**Formation energy and band gap of crystals of space group Cm**

This table holds the formation energy and band gap that I calculated for 11 crystals of space group Cm. The calculations were done with PBEsol in VASP. I did not calculate the mean atomic mass. It is taken from the formula of each crystal.

```
crystal         formation energy (eV/atom)  band gap (eV)  mean atomic mass (u)
Sc5AlInN7                           -1.603           0.71                 33.19
HfGa2MoO8                           -2.327           1.66                 45.16
Al2B3As5                            -0.021           0.44                 46.10
Cs4LiV2AgO8                         -2.094           3.07                 54.77
TaAl7CuMo2                          -0.229           0.00                 56.84
Ni5Pd2IrSi8                         -0.608           0.00                 57.70
Sr5Mo5Si6                            0.049           0.00                 67.90
Al2In4As5P                          -0.271           0.38                 76.57
Ge4As2IBr                           -0.082           0.00                 80.90
Sc2Nb2AlGa3Sb4                      -0.338           0.00                 83.24
Ba4Y2ScSbSe10                       -1.721           0.90                 93.53
```

As a rule, the band gap is smaller where the formation energy is higher, though not in every case. This does not hold for Al2B3As5 and Ni5Pd2IrSi8. Although Al2B3As5 has the higher formation energy (-0.021 eV/atom against -0.608 eV/atom), its band gap of 0.44 eV is larger than that of Ni5Pd2IrSi8, 0.00 eV.